Films that contain tellurium and their calculated work function and surface energy

Each of the 15 films that contain tellurium in the table was calculated with PBEsol using GPAW 26.7.0, and the columns give their work function and surface energy.

| crystal | crystal structure | film | work function (eV) | surface energy (J/m²) |
|---|---|---|---|---|
| ReTeS(110) | F-43m | 8.8 Å | 4.810 | 1.26 |
| ZrTe(010) | Pnma | 3.7 Å | 3.923 | 0.91 |
| Fe2TeSe(100) | Pmmn | 5.8 Å | 4.646 | 0.85 |
| Ta2NbTe6(010) | C2/m | 5.4 Å | 5.016 | 0.70 |
| CrTe(11-20) | NiAs type | 8.1 Å | 4.305 | 0.66 |
| NiTe2(10-10) | CdI2 type | 13.3 Å | 4.703 | 0.62 |
| MnCrTe2(10-10) | P-3m1 | 10.6 Å | 4.588 | 0.62 |
| Sb4Te3Se3(010) | C2/m | 6.2 Å | 4.799 | 0.50 |
| SnPbTe2(11-20) | R-3m | 6.8 Å | 4.400 | 0.49 |
| Ga2Te3(11-20) | R-3m | 6.1 Å | 4.871 | 0.45 |
| PdTe2(001) | Pa-3 | 9.8 Å | 4.558 | 0.43 |
| CrGeTe2(001) | Pnnm | 4.0 Å | 4.286 | 0.34 |
| Al2TeC(11-20) | R3m | 16.3 Å | 4.480 | 0.30 |
| Sn2Sb2Te5(010) | Cm | 9.3 Å | 4.522 | 0.28 |
| AlAuTe2(11-20) | R3m | 6.7 Å | 4.811 | 0.19 |

The work function does not follow the surface energy in any recognisable way here. Of the crystals listed, Ta2NbTe6(010) has the largest work function, 5.016 eV, and ZrTe(010) the smallest, 3.923 eV.